Calculated formation energy and density of states near the Fermi level of crystals that contain germanium

Please find below the formation energy and density of states near the Fermi level of 15 crystals that contain germanium, which I calculated with PBEsol in the unnamed plane-wave code.

\begin{tabular}{lrrr}
\hline
crystal & structure & formation energy (eV/atom) & DOS within 0.2 eV of the Fermi level (states/eV per atom) \\
\hline
Ta2GeSn & P3m1 & 0.457 & 0.53 \\
SiGe2Pb & Pmn2\_1 & 0.195 & 0.10 \\
InGe & CsCl type & 0.193 & 0.49 \\
GeSbCl & P3m1 & -0.064 & 0.32 \\
Mo2GeC & P6\_3/mmc & -0.165 & 0.56 \\
VW2Si3Ge3 & Cm & -0.274 & 0.33 \\
PdPtGe2 & P2\_1 & -0.360 & 0.29 \\
VPdSiGe & Pm & -0.384 & 0.57 \\
Ni3PdSiGe3 & Pm & -0.431 & 0.30 \\
NiPdSiGe & Pmc2\_1 & -0.505 & 0.26 \\
CaNiGe & P4/nmm & -0.584 & 0.72 \\
ZrPtGe2 & Pmn2\_1 & -0.632 & 0.38 \\
PdIr3Si3Ge & Pm & -0.644 & 0.24 \\
Hf3Ge2 & P4/mbm & -0.773 & 0.68 \\
ThNi2Ge2 & P4/nmm & -0.788 & 0.48 \\
\hline
\end{tabular}

- There is no evident connection between the density of states near the Fermi level and the formation energy among these crystals.
- Taking separately the 4 crystals that contain nickel, I find a mean formation energy of -0.577 eV/atom, compared with -0.223 eV/atom for the other crystals.
- The formation energy is highest for Ta2GeSn and lowest for ThNi2Ge2, at 0.457 eV/atom and -0.788 eV/atom.